# Results for crystals that contain gallium: formation energy and band gap

The following table holds calculated formation energy and band gap for 9 crystals that contain gallium. The calculations used PBE and were run in Quantum ESPRESSO 7.5.

| crystal | structure | formation energy (eV/atom) | band gap (eV) |
|---|---|---|---|
| Ga2AsN | P3m1 | -0.0488 | 0.00 |
| Al4GaInSb6 | P3m1 | -0.1514 | 0.17 |
| ZnCrGaFe | P4mm | 0.0964 | 0.00 |
| GaInSb2 | P4/mmm | 0.1014 | 0.00 |
| Zn3Ga2GeO8 | Cm | -1.5323 | 1.01 |
| Al5Ga3N8 | Cm | -1.0339 | 3.11 |
| ZnGa2Ir2 | I4/mmm | -0.1081 | 0.00 |
| Al2GaInSb4 | P-4m2 | -0.1467 | 0.28 |
| Zn2AlGa2InO8 | Cm | -1.8273 | 1.54 |

Averaged over the 4 crystals that contain aluminium, the band gap is 1.27 eV. Over the remaining crystals it is 0.20 eV. The band gap and the formation energy mostly move in opposite directions: crystals with a larger band gap usually show a lower formation energy. Al5Ga3N8 and Zn3Ga2GeO8 depart from this pattern. The band gap is larger for Al5Ga3N8 (3.11 eV) than for Zn3Ga2GeO8 (1.01 eV), yet the formation energy of Al5Ga3N8, at -1.0339 eV/atom, is higher than the -1.5323 eV/atom found for Zn3Ga2GeO8.